**Crystals of space group Cm: calculated effective electron mass, formation energy and volume per atom**

This table collects our PBEsol results for the effective electron mass, formation energy and volume per atom of 7 crystals of space group Cm. We run all calculations in VASP.

```
crystal      electron mass (mₑ)  formation energy (eV/atom)  volume per atom (Å³)
LaYTa2O8                  1.299                     −3.2415                15.746
Li7AgO4                   0.635                     −1.5834                 9.172
YSc2GaN4                  0.297                     −1.4886                11.551
ScGa2In3N6                0.130                     −0.4560                13.860
Al3InSbAs3                0.102                     −0.2730                25.651
AlGaIn3AsP4               0.075                     −0.2905                23.679
Al3In3As5P                0.061                     −0.3079                24.942
```

Sorting the rows by formation energy shows that the effective electron mass mostly drops along the way, so a higher formation energy tends to mean a smaller effective electron mass. Al3InSbAs3 and Al3In3As5P go against this tendency. The formation energy of Al3InSbAs3 is higher (−0.2730 eV/atom against −0.3079 eV/atom), yet its effective electron mass is larger (0.102 mₑ against 0.061 mₑ).

Al3In3As5P gives the smallest effective electron mass we find in this table, 0.061 mₑ, while LaYTa2O8 gives the largest effective electron mass, 1.299 mₑ. We split the table into the 4 crystals that contain indium and the others. The mean effective electron mass is 0.092 mₑ for the first group and 0.744 mₑ for the second.